Single layers that contain chlorine compared by in-plane Young's modulus, mean nearest-neighbour distance and minimum direct gap

We calculated the in-plane Young's modulus, mean nearest-neighbour distance and minimum direct gap of 10 single layers that contain chlorine with PBEsol, using the unnamed code, and list them in the table.

| crystal | in-plane Young's modulus (N/m) | mean nearest-neighbour distance (Å) | minimum direct gap (eV) |
|---|---|---|---|
| Ge4Br4NCl | 9 | 2.25 | 2.233 |
| Ba3ICl5 | 16 | 3.08 | 5.013 |
| LuTlAsCl | 52 | 2.79 | 2.363 |
| LuInAsCl | 55 | 2.77 | 2.166 |
| ZrHfP2Cl2 | 59 | 2.55 | 1.977 |
| ZrTiP2Cl2 | 60 | 2.46 | 1.522 |
| Zr4BrN4Cl3 | 137 | 2.30 | 1.780 |
| Hf4BrN4Cl3 | 149 | 2.28 | 2.052 |
| Ti4BrN4Cl3 | 156 | 2.15 | 0.524 |
| Si4BrN4Cl3 | 231 | 2.00 | 2.675 |

The largest mean nearest-neighbour distance belongs to Ba3ICl5 (3.08 Å) and the smallest to Si4BrN4Cl3 (2.00 Å). The in-plane Young's modulus and the mean nearest-neighbour distance largely run against each other: a higher in-plane Young's modulus usually comes with a smaller mean nearest-neighbour distance. One exception is ZrHfP2Cl2, which has a higher in-plane Young's modulus than Ge4Br4NCl (59 N/m against 9 N/m) but a larger mean nearest-neighbour distance (2.55 Å against 2.25 Å).